## Formation energy and mean nearest-neighbour distance of crystals that contain zinc

For 10 crystals that contain zinc, the formation energy and mean nearest-neighbour distance were obtained from r2SCAN+rVV10 calculations carried out with the unnamed plane-wave code, and the results are collected in the following table. The mean atomic mass is not a result of the calculations but follows directly from the chemical formula.

| crystal | structure | mean atomic mass (u) | formation energy (eV/atom) | mean nearest-neighbour distance (Å) |
|---|---|---|---|---|
| Mg2ZnSn5O8 | Pmm2 | 52.2 | −1.643 | 2.06 |
| Ti4ZnPbN2 | P-6m2 | 61.5 | −1.114 | 2.29 |
| ZnSn3O4 | Amm2 | 60.7 | −1.367 | 2.09 |
| ZnCd5O6 | P31m | 60.3 | −1.267 | 2.09 |
| ZnSn4PbN2 | P-6m2 | 96.9 | 0.328 | 2.60 |
| ZnBe6Ni | R-3m | 22.3 | −0.079 | 2.18 |
| MgZn2Sn5O8 | Pmm2 | 54.8 | −1.485 | 2.06 |
| ZnCd2O3 | Cmc2_1 | 56.4 | −1.353 | 2.03 |
| ZnGe4PbN2 | P-6m2 | 73.9 | 0.379 | 2.36 |
| Zn2CdO3 | Cmc2_1 | 48.5 | −1.510 | 2.00 |

The formation energy ranges from −1.643 eV/atom for Mg2ZnSn5O8 to 0.379 eV/atom for ZnGe4PbN2. A higher formation energy is usually accompanied by a larger mean nearest-neighbour distance in this table. An exception is ZnCd2O3 compared with Mg2ZnSn5O8. Its formation energy is higher: −1.353 eV/atom versus −1.643 eV/atom. Its mean nearest-neighbour distance is smaller: 2.03 Å versus 2.06 Å. Splitting the table into the 6 crystals that contain oxygen and the remainder gives mean formation energies of −1.438 eV/atom and −0.122 eV/atom, respectively.